**How antimony-doped crystals compare in change in volume per atom, distance to the site's neighbours and maximum gap near the Fermi level**

Calculations with PBEsol in VASP 6.6.1 supply the change in volume per atom, distance to the site's neighbours and maximum gap near the Fermi level of 15 antimony-doped crystals, which the following table sets side by side.

```
crystal     crystal structure                                                               defect  change in volume (%)  mean distance to neighbours (Å)  max. gap near the Fermi level (eV)
Cs2AgBiBr6              Fm-3m                                           Sb-doped, cell of 40 atoms                  -0.6                           2.7917                                 0.8
BaMg2Bi2                P-3m1                                           Sb-doped, cell of 30 atoms                  -0.4                           2.9076                                 0.7
Ga2InN3                  P3m1                                           Sb-doped, cell of 36 atoms                   0.8                           2.1834                                 0.7
Si                   I4_1/amd  Sb-doped, −0.8% biaxial strain in the (001) plane, cell of 32 atoms                   1.1                           2.5653                                 0.3
Ga2AsP                    R3m                                           Sb-doped, cell of 28 atoms                   1.8                           2.5712                                 0.7
MgCdTe2                   R3m   Sb-doped, −2% biaxial strain in the (0001) plane, cell of 28 atoms                   2.1                           2.9897                                 1.2
AlGaInP3                 Imm2                                           Sb-doped, cell of 30 atoms                   2.3                           2.6596                                 1.3
Ge2SiN4                spinel                                           Sb-doped, cell of 56 atoms                   2.4                           1.9932                                 1.6
In2Ge2O7                 C2/m                                           Sb-doped, cell of 33 atoms                   2.5                           1.9330                                 1.6
HfSiC2                   P3m1                                           Sb-doped, cell of 32 atoms                   2.6                           2.1490                                 0.8
SiGeO4                 C222_1                                           Sb-doped, cell of 24 atoms                   5.4                           1.9831                                 2.3
ZnGa2O4                spinel                                           Sb-doped, cell of 28 atoms                   5.7                           2.1534                                 1.2
ZnAl2O4                spinel                                           Sb-doped, cell of 28 atoms                   5.9                           2.1506                                 2.2
SrSiO3       cubic perovskite                                           Sb-doped, cell of 40 atoms                   6.0                           2.0219                                 2.1
ZnSiH2O4                   Pm                                           Sb-doped, cell of 32 atoms                   7.9                           2.1362                                 1.9
```

Where the maximum gap near the Fermi level is larger, the change in volume per atom tends to be larger too. The trend does not hold for Sb-doped Cs2AgBiBr6 and Sb-doped Si. The maximum gap near the Fermi level of Sb-doped Cs2AgBiBr6 (0.8 eV) exceeds that of Sb-doped Si (0.3 eV), while the change in volume per atom of Sb-doped Cs2AgBiBr6 (-0.6 %) is smaller than the 1.1 % of Sb-doped Si.

Compare Sb-doped AlGaInP3 with Sb-doped HfSiC2 and the rule fails again. The maximum gap near the Fermi level is larger for Sb-doped AlGaInP3, 1.3 eV rather than 0.8 eV. The change in volume per atom, however, is smaller for Sb-doped AlGaInP3: 2.3 %, where Sb-doped HfSiC2 has 2.6 %. On average, the change in volume per atom comes to 6.5 % for the 3 crystals that contain zinc and to 2.2 % for the rest.